Calculated gap between filled and empty levels and maximum atomic spin moment for nitrogen-doped crystals that contain oxygen

The table below lists the gap between filled and empty levels and maximum atomic spin moment of 9 nitrogen-doped crystals that contain oxygen, all calculated with mBJ in VASP. Before these calculations, the structures were relaxed with r2SCAN.

| crystal | crystal structure | defect | gap between filled and empty levels (eV) | max. spin moment of an atom (μB) |
|---|---|---|---|---|
| LiCrO2 | R-3m | N-doped, cell of 28 atoms | 2.07 | 2.723 |
| GeO2 | Pbcn | N-doped, cell of 24 atoms | 3.84 | 0.663 |
| MgZn2O3 | P3m1 | N-doped, cell of 24 atoms | 0.00 | 0.630 |
| In2Ge2O7 | C2/m | N-doped, cell of 33 atoms | 3.96 | 0.625 |
| SiO2 | P3_221 | N-doped, cell of 27 atoms | 4.72 | 0.608 |
| Al2SiO5 | Pnma | N-doped, cell of 32 atoms | 4.44 | 0.603 |
| Al2O3 | R-3 | N-doped, cell of 40 atoms | 4.16 | 0.579 |
| LiGaO2 | R-3m | N-doped, cell of 28 atoms | 3.43 | 0.578 |
| AlInCdO4 | Imma | N-doped, cell of 28 atoms | 2.01 | 0.550 |

The largest gap between filled and empty levels in the table was found for N-doped SiO2 (4.72 eV), the smallest gap between filled and empty levels for N-doped MgZn2O3 (0.00 eV). The gap between filled and empty levels did not follow the maximum atomic spin moment in any clear way across these crystals. A nearly equal maximum atomic spin moment did not mean a similar gap between filled and empty levels: N-doped MgZn2O3 (0.630 μB) and N-doped In2Ge2O7 (0.625 μB) gave a gap between filled and empty levels of 0.00 eV and 3.96 eV, respectively.